# Calculated shear modulus and transverse speed of sound for crystals that contain titanium

Listed below are the shear modulus and transverse speed of sound of 9 crystals that contain titanium. The values were calculated with UPET at the PET-OMat-S level. The values of the mean atomic mass are derived from the composition alone and are not results of the calculations.

| crystal | shear modulus (GPa) | transverse speed of sound (km/s) | mean atomic mass (u) |
|---|---|---|---|
| Ti3Co4Rh (R-3m) | 50 | 2.519 | 60 |
| TiTaAl2 (P4/mmm) | 69 | 3.113 | 71 |
| TiTaNb2Rh4 (Amm2) | 70 | 2.538 | 103 |
| Ti3CoPt2Si2Ge (Amm2) | 78 | 2.941 | 80 |
| TiMoSi2 (Pmm2) | 80 | 3.749 | 50 |
| TiTaVB3 (Imm2) | 107 | 3.724 | 52 |
| TiCrN2 (Fd-3m) | 111 | 4.375 | 32 |
| ZrTi2Nb2N5 (Cm) | 127 | 4.316 | 44 |
| HfTi2C3 (Immm) | 155 | 4.461 | 52 |

A broad positive correlation between transverse speed of sound and shear modulus is observed, with a higher transverse speed of sound mostly going together with a higher shear modulus. An exception is provided by TiTaAl2 and TiTaNb2Rh4: TiTaAl2 has the higher transverse speed of sound (3.113 km/s against 2.538 km/s), yet its shear modulus is lower (69 GPa against 70 GPa). Among the crystals listed, HfTi2C3 exhibits the highest transverse speed of sound, at 4.461 km/s, while Ti3Co4Rh exhibits the lowest, at 2.519 km/s.

It is not shown by such calculations that all of these crystals can be produced, and several are known only from theory.